For 10 point defects in crystals that contain scandium, maximum atomic spin moment, gap between filled and empty levels and distance to the site's neighbours were calculated with r2SCAN using the unnamed code. The results are given below.

```json
[
  {"crystal": "ScVO4", "crystal structure": "I4_1/a", "defect": "In-doped, cell of 24 atoms", "max. spin moment of an atom (μB)": 0.65, "gap between filled and empty levels (eV)": 0.8, "mean distance to neighbours (Å)": 2.079},
  {"crystal": "Sc6TeO12", "crystal structure": "R-3", "defect": "Ti-doped, cell of 38 atoms", "max. spin moment of an atom (μB)": 0.16, "gap between filled and empty levels (eV)": 0.6, "mean distance to neighbours (Å)": 2.001},
  {"crystal": "ScFeBi2O6", "crystal structure": "R3", "defect": "16.7% Cl", "max. spin moment of an atom (μB)": 3.29, "gap between filled and empty levels (eV)": 0.5, "mean distance to neighbours (Å)": 2.903},
  {"crystal": "ScAlGa2In2N6", "crystal structure": "Cm", "defect": "C-doped, cell of 36 atoms", "max. spin moment of an atom (μB)": 0.36, "gap between filled and empty levels (eV)": 0.2, "mean distance to neighbours (Å)": 2.147},
  {"crystal": "Sc2S3", "crystal structure": "Fddd", "defect": "Ti-doped, cell of 40 atoms", "max. spin moment of an atom (μB)": 0.71, "gap between filled and empty levels (eV)": 0.1, "mean distance to neighbours (Å)": 2.511},
  {"crystal": "Sc4In3N7", "crystal structure": "C2/m", "defect": "8.33% Pb", "max. spin moment of an atom (μB)": 0.15, "gap between filled and empty levels (eV)": 0.1, "mean distance to neighbours (Å)": 2.409},
  {"crystal": "ScInN2", "crystal structure": "R-3m", "defect": "7.69% Ti, +1.6% biaxial strain in the (0001) plane", "max. spin moment of an atom (μB)": 0.57, "gap between filled and empty levels (eV)": 0.0, "mean distance to neighbours (Å)": 2.235},
  {"crystal": "ScIn3S6", "crystal structure": "R3", "defect": "Ti-doped, cell of 40 atoms", "max. spin moment of an atom (μB)": 0.71, "gap between filled and empty levels (eV)": 0.0, "mean distance to neighbours (Å)": 2.515},
  {"crystal": "LuScAl2O6", "crystal structure": "P-3m1", "defect": "F-doped, cell of 30 atoms", "max. spin moment of an atom (μB)": 0.17, "gap between filled and empty levels (eV)": 0.0, "mean distance to neighbours (Å)": 1.885},
  {"crystal": "ScAlInN3", "crystal structure": "P-3m1", "defect": "Ti-doped, cell of 48 atoms", "max. spin moment of an atom (μB)": 0.50, "gap between filled and empty levels (eV)": 0.0, "mean distance to neighbours (Å)": 2.175}
]
```

Distance to the site's neighbours and maximum atomic spin moment tend to move together here. Crystals with a larger distance to the site's neighbours mostly show a larger maximum atomic spin moment. Sc4In3N7 with 8.33% Pb and In-doped ScVO4 do not follow this tendency. Sc4In3N7 with 8.33% Pb has the larger distance to the site's neighbours (2.409 Å against 2.079 Å), but its maximum atomic spin moment is smaller (0.15 μB against 0.65 μB). ScFeBi2O6 with 16.7% Cl has the largest maximum atomic spin moment, at 3.29 μB. Sc4In3N7 with 8.33% Pb has the smallest, at 0.15 μB.